**Calculated Young's modulus, band gap, refractive index and elastic constant C33 of crystals of space group R-3m that contain oxygen**

Calculated values of Young's modulus, band gap, refractive index and elastic constant C33 for 7 crystals of space group R-3m that contain oxygen are collected in the table. All calculations used PBEsol and were run in VASP.

```
crystal   Young's modulus (GPa)  band gap (eV)  long-wavelength refractive index  C33 (GPa)
CsNaI2O8                  16.31            2.3                               1.7      33.31
Mg3ZnO4                  257.68            3.3                               1.9     336.16
RbYO2                    129.14            3.6                               1.9     155.08
RbLaO2                    94.15            3.3                               2.0     102.77
KCu3O2                    19.10            1.3                               2.3      57.42
YAuO2                     79.38            2.6                               2.4     292.00
MgGeO2                   165.88            0.9                               2.6     278.20
```

Crystals with a higher elastic constant C33 tend to have a higher Young's modulus as well. The trend does not hold for YAuO2 relative to RbYO2. The elastic constant C33 is higher for YAuO2 (292.00 GPa) than for RbYO2 (155.08 GPa), while the Young's modulus is lower for YAuO2 (79.38 GPa) than for RbYO2 (129.14 GPa).

Calculated with PBEsol, band gaps tend to fall short of measured ones.